## Crystals of four elements: calculated effective electron mass and elastic constant C12

Using CP2K 2026.2, I obtained the effective electron mass and elastic constant C12 of 11 crystals of four elements at the PBE level. These calculated values are listed in the table.

| crystal | structure | electron mass (mₑ) | C12 (GPa) |
|---|---|---|---|
| Cs2SnPbCl6 | P4/mmm | 0.25 | 8.11 |
| BaCd2AsP | P4mm | 0.21 | 13.35 |
| CaZnPI | R3m | 0.50 | 21.49 |
| AlBSbAs | R3m | 0.33 | 35.03 |
| AlIn2AsP2 | P3m1 | 0.05 | 38.99 |
| LiY3Se2S3 | P-62m | 0.59 | 44.59 |
| LiRePb2O6 | Fm-3m | 0.71 | 79.39 |
| ScPb2SbO6 | Fm-3m | 0.32 | 86.05 |
| ZrPbSeO2 | P4/mmm | 0.14 | 100.97 |
| LaScB2O6 | R-3 | 1.83 | 109.27 |
| HfTiPb2O6 | P4/mmm | 0.27 | 112.23 |

The elastic constants C12 and effective electron masses in the table do not vary together in any evident manner. Of the crystals in the table, 5 contain oxygen. Their elastic constant C12 averages 97.58 GPa, against 26.93 GPa for all others.